# Results for films that contain gallium: surface energy and mean nearest-neighbour distance

The table below lists the surface energy and mean nearest-neighbour distance of 14 films that contain gallium. I calculated all values with PET-OMat-S+D3(BJ) in UPET.

\begin{tabular}{lrrrr}
\hline
crystal & crystal structure & film & surface energy (J/m²) & mean nearest-neighbour distance (Å) \\
\hline
AlGaB2N4(010) & Cm & 7.1 Å & 1.6 & 1.61 \\
GaAlN2(11-20) & P3m1 & 4.8 Å & 2.4 & 1.85 \\
GaN(110) & zinc blende & 6.4 Å & 2.1 & 1.90 \\
AlGaIn3As3N2(010) & Cm & 5.8 Å & 0.8 & 2.16 \\
AlGaS3(001) & C2/m & 6.9 Å & 0.8 & 2.25 \\
GaAlP2(11-20) & R3m & 7.7 Å & 1.1 & 2.34 \\
GaP(110) & zinc blende & 5.8 Å & 1.1 & 2.34 \\
Ga3Fe(100) & P4\_2/mnm & 12.4 Å & 2.0 & 2.39 \\
Ga6As5P(010) & Cm & 17.9 Å & 0.8 & 2.42 \\
SrAlGaSe4(101) & P4/nbm & 7.2 Å & 0.7 & 2.45 \\
Ti2GaPt2Sb(110) & I-42d & 6.4 Å & 2.1 & 2.56 \\
GaInBiAs(11-20) & R3m & 4.5 Å & 0.5 & 2.57 \\
AlGa4Sb5(11-20) & R3m & 4.4 Å & 0.6 & 2.63 \\
AlGaInSb3(010) & Imm2 & 6.7 Å & 0.6 & 2.71 \\
\hline
\end{tabular}

I find the largest mean nearest-neighbour distance for AlGaInSb3(010) (2.71 Å) and the smallest for AlGaB2N4(010) (1.61 Å). In most cases, the crystal with the higher surface energy has the smaller mean nearest-neighbour distance. The tendency does not hold for Ti2GaPt2Sb(110) and AlGaIn3As3N2(010): although the surface energy of Ti2GaPt2Sb(110) (2.1 J/m²) is higher than that of AlGaIn3As3N2(010) (0.8 J/m²), the mean nearest-neighbour distance of Ti2GaPt2Sb(110) (2.56 Å) is larger than that of AlGaIn3As3N2(010) (2.16 Å).